**Computed formation energy, density and lattice parameter a for a set of crystals of space group P-31m that contain carbon**

For 7 crystals of space group P-31m that contain carbon, the formation energy, density and lattice parameter a were computed with MACE-MPA-0. The program used was MACE. The table summarises the results. The mean atomic mass is included for comparison. It is fixed by the formula and is not a computed result.

| crystal | mean atomic mass (u) | formation energy (eV/atom) | density (g/cm³) | a (Å) |
|---|---|---|---|---|
| Zr4Al2CO | 56 | −1.061 | 5.51 | 5.68 |
| Cr2C | 39 | −0.125 | 6.63 | 4.80 |
| Nb6CN2 | 66 | −0.751 | 7.96 | 5.39 |
| Mo2C | 68 | −0.155 | 9.07 | 5.20 |
| Hf4CS2N | 101 | −1.483 | 11.35 | 5.86 |
| Ta2C | 125 | −0.587 | 14.91 | 5.42 |
| W2C | 127 | −0.080 | 16.49 | 5.25 |

When we compare formation energy and lattice parameter a, we find that they tend to move in opposite directions: a higher formation energy mostly goes with a smaller lattice parameter a. Not every crystal fits this picture. For Ta2C the formation energy is −0.587 eV/atom, which is higher than the −0.751 eV/atom of Nb6CN2, but for Nb6CN2 the lattice parameter a is 5.39 Å, and that of Ta2C, 5.42 Å, is larger. Among these crystals, the lattice parameter a is largest for Hf4CS2N and smallest for Cr2C, with values of 5.86 Å and 4.80 Å respectively.